### Computed formation energy and maximum atomic spin moment for crystals that contain sulfur

I ran PBE+D3(BJ) calculations in GPAW for 8 crystals that contain sulfur, and the table below gives the formation energy and maximum atomic spin moment that came out of them. The mean atomic mass in the table is not a result of the calculations but follows directly from the formula.

```
crystal            formation energy (eV/atom)  mean atomic mass (u)  max. spin moment of an atom (μB)
NbVS4 (Pm)                             −1.078                 45.35                              0.82
TiVSnS6 (Cm)                           −0.916                 45.54                              0.75
V2SeS3 (P-3m1)                         −0.916                 46.17                              0.75
TaV2MoS8 (P-6m2)                       −1.034                 52.94                              0.79
Fe4TeS3 (P4mm)                         −0.427                 55.89                              0.18
HfTaVS6 (P3m1)                         −1.230                 66.97                              1.06
V2Te2SeS (P3m1)                        −0.568                 78.02                              0.77
Re4TeSe3S4 (P3m1)                      −0.204                103.13                              0.35
```

Of all the crystals in the table, Re4TeSe3S4 has the highest formation energy, at −0.204 eV/atom, while HfTaVS6 has the lowest, at −1.230 eV/atom. The formation energy and the maximum atomic spin moment broadly run against each other here, so that a higher formation energy usually comes with a smaller maximum atomic spin moment. V2Te2SeS and TiVSnS6 go against the trend. With a formation energy of −0.568 eV/atom, V2Te2SeS lies above TiVSnS6 at −0.916 eV/atom, while its maximum atomic spin moment is larger, at 0.77 μB against 0.75 μB.